Calculated values of the band gaps are presented for 6 crystals of space group R-3m. The calculations were carried out with VASP 6.6.1 at the PBEsol+D3(BJ) level. Structural relaxation was carried out beforehand at the PBE level. The mean atomic mass listed in the table is obtained from the composition alone and not from the calculations.

| crystal | mean atomic mass (u) | band gap (eV) |
|---|---|---|
| Bi | 209 | 0.0 |
| La2PN | 81 | 0.0 |
| Mg6ZnSe7 | 55 | 0.9 |
| Mg6ZnS7 | 31 | 1.8 |
| Mg6ZnO7 | 23 | 3.2 |
| K2BrCl | 48 | 4.4 |

The band gap declines consistently through Mg6ZnO7 3.2 eV, Mg6ZnS7 1.8 eV, Mg6ZnSe7 0.9 eV, a sequence in which only one element changes, down a single group. A higher mean atomic mass is, for the most part, accompanied by a smaller band gap. Comparing K2BrCl with Mg6ZnS7 illustrates a departure from the trend. With a mean atomic mass of 48 u against 31 u, K2BrCl might be expected to follow the pattern, yet its band gap of 4.4 eV is larger than the 1.8 eV found for Mg6ZnS7.

Band gaps from PBEsol+D3(BJ) are usually underestimated in comparison with measurement.